Calculated effective electron mass, mean nearest-neighbour distance and density of crystals that contain aluminium

For 11 crystals that contain aluminium, the effective electron mass, mean nearest-neighbour distance and density given below were calculated with LDA in GPAW. Unlike the other columns, the mean atomic mass comes from the formula, not from the calculations.

\begin{tabular}{lrrrr}
\hline
crystal & electron mass (mₑ) & mean atomic mass (u) & mean nearest-neighbour distance (Å) & density (g/cm³) \\
\hline
AlP (wurtzite) & 0.32 & 28.98 & 2.3517 & 2.40 \\
Al3InSbP3 (Pmm2) & 0.30 & 51.31 & 2.4251 & 3.70 \\
Al6As5N (P31m) & 0.14 & 45.88 & 2.2072 & 3.87 \\
AlGaAsP (Pmm2) & 0.31 & 50.65 & 2.3813 & 3.97 \\
Al3GaTe2Se2 (P3m1) & 0.45 & 70.48 & 2.5078 & 4.41 \\
ScAlSe3 (P3m1) & 0.53 & 61.77 & 2.4458 & 4.42 \\
LuAlGa2S6 (R3) & 0.36 & 53.38 & 2.3947 & 4.75 \\
YScAl2O6 (I-42m) & 1.03 & 28.38 & 1.9204 & 5.01 \\
NbAlO4 (P2/c) & 1.30 & 30.65 & 1.8704 & 5.23 \\
AlIn2Sb3 (Imm2) & 0.02 & 103.65 & 2.6877 & 5.46 \\
ScAlInN3 (P3m1) & 0.53 & 38.13 & 2.1502 & 6.09 \\
\hline
\end{tabular}

Crystals with a higher mean atomic mass tend to have a larger mean nearest-neighbour distance as well. Compared with AlP, ScAlInN3 has a higher mean atomic mass (38.13 u against 28.98 u) but a smaller mean nearest-neighbour distance (2.1502 Å against 2.3517 Å), contrary to the trend. At the top of the mean nearest-neighbour distance scale stands AlIn2Sb3 with 2.6877 Å, at the bottom NbAlO4 with 1.8704 Å.